For 7 crystals that contain tungsten, band gaps were computed with HSE03, using the unnamed plane-wave code, and are collected below. Before these calculations, all crystal structures had been relaxed with PBE. Mean atomic mass comes from the chemical formula, not from the calculations.

| crystal | structure | band gap (eV) | mean atomic mass (u) |
|---|---|---|---|
| HfWO5 | I4mm | 2.7 | 63.2 |
| TiWO5 | I4mm | 1.8 | 44.5 |
| WO3 | P6/mmm | 1.5 | 58.0 |
| WMoO6 | P4mm | 1.0 | 47.0 |
| TaW2MoCN3 | P3m1 | 0.0 | 87.3 |
| WS3 | P6/mmm | 0.0 | 70.0 |
| WSe3 | P6/mmm | 0.0 | 105.2 |

Sorting by mean atomic mass roughly reverses the order by band gap, with a higher mean atomic mass usually meaning a smaller band gap. An exception is HfWO5 against WMoO6. Its mean atomic mass is higher (63.2 u against 47.0 u), yet its band gap is larger (2.7 eV against 1.0 eV).